**Calculated bulk modulus, longitudinal speed of sound and minimum direct gap of crystals of three elements**

Using LDA calculations run in GPAW, the bulk modulus, longitudinal speed of sound and minimum direct gap were determined for 19 crystals of three elements. The results are shown below.

| crystal | structure | bulk modulus (GPa) | longitudinal speed of sound (km/s) | minimum direct gap (eV) |
|---|---|---|---|---|
| GaCuO2 | R-3m | 195 | 6.65 | 1.8 |
| Mg3TeS2 | P3m1 | 51 | 4.97 | 1.2 |
| InAlSb2 | P-4m2 | 53 | 4.10 | 0.6 |
| InTlSe2 | I4/mcm | 36 | 2.78 | 0.2 |
| Na3PSe4 | I-43m | 28 | 3.16 | 0.8 |
| InCuO2 | R-3m | 149 | 5.51 | 0.9 |
| CaLiAs | P-6m2 | 49 | 5.23 | 1.1 |
| RbYS2 | R-3m | 52 | 4.92 | 2.7 |
| MgZnSe2 | P3m1 | 60 | 4.45 | 1.6 |
| Zn2CdS3 | I-4m2 | 80 | 5.06 | 1.6 |
| SrLiAs | P-6m2 | 45 | 4.58 | 0.8 |
| ZnAl2Se4 | I-4 | 47 | 4.32 | 2.2 |
| Al4AsP3 | Pmm2 | 87 | 7.29 | 1.3 |
| GaAlAs2 | R3m | 76 | 5.39 | 0.9 |
| KNbO2 | P6_3/mmc | 169 | 7.38 | 1.5 |
| NbCu3S4 | P-43m | 51 | 4.54 | 2.1 |
| CuScO2 | R-3m | 163 | 6.86 | 2.2 |
| TaFeSb | half-Heusler | 204 | 5.32 | 1.6 |
| BaMg2Sb2 | P-3m1 | 43 | 4.13 | 1.5 |

The longitudinal speed of sound and the bulk modulus broadly rise together. Where the longitudinal speed of sound is higher, the bulk modulus is usually higher too. A counterexample is provided by CaLiAs, whose longitudinal speed of sound of 5.23 km/s is higher than the 4.45 km/s of MgZnSe2, while its bulk modulus of 49 GPa is lower than that of MgZnSe2, which is 60 GPa. The longitudinal speed of sound is nearly identical for GaAlAs2 and TaFeSb, at 5.39 km/s and 5.32 km/s, but their bulk modulus differs markedly, being 76 GPa and 204 GPa respectively. The bulk modulus ranges from 28 GPa for Na3PSe4 to 204 GPa for TaFeSb. Taking the 4 crystals that contain oxygen as one group, their mean bulk modulus comes to 169 GPa, against 64 GPa for all other crystals in the table.